## Crystals of space group R3m that contain sulfur: lattice parameter a and band gap

I computed lattice parameter a and band gap for 11 crystals of space group R3m that contain sulfur with PBEsol+D3(BJ), using SIESTA 5.4.2. The results are in the table.

| crystal | a (Å) | band gap (eV) |
|---|---|---|
| Zn3Cd2S5 | 3.892 | 1.584 |
| Ga2SeS | 3.656 | 1.101 |
| GaHgSbS | 4.217 | 0.000 |
| CdZnS2 | 3.918 | 1.524 |
| CdHg3S4 | 4.131 | 0.000 |
| GaCuTeS | 3.947 | 0.149 |
| Al2SeS | 3.615 | 1.059 |
| GaS | 3.553 | 1.289 |
| Mg3BeHg3S7 | 3.947 | 0.732 |
| Zn5Se2S3 | 3.830 | 1.822 |
| In2SeS | 3.924 | 0.469 |

Where the band gap is larger, the lattice parameter a is mostly smaller. Compare Zn3Cd2S5 and Al2SeS. The band gap of Zn3Cd2S5 is larger (1.584 eV against 1.059 eV), but its lattice parameter a, 3.892 Å, is larger than that of Al2SeS, 3.615 Å. I see one more departure in Zn5Se2S3 and GaS. Although Zn5Se2S3 has the larger band gap at 1.822 eV (GaS: 1.289 eV), the lattice parameter a of Zn5Se2S3 is larger, at 3.830 Å compared with 3.553 Å for GaS. The group series Al2SeS 1.059 eV, Ga2SeS 1.101 eV, In2SeS 0.469 eV shows no monotonic change in the band gap. I split the table: 3 crystals contain zinc, with a mean band gap of 1.643 eV. The rest have a mean of 0.600 eV.

The band gaps here are from PBEsol+D3(BJ), which usually underestimates them relative to measurement.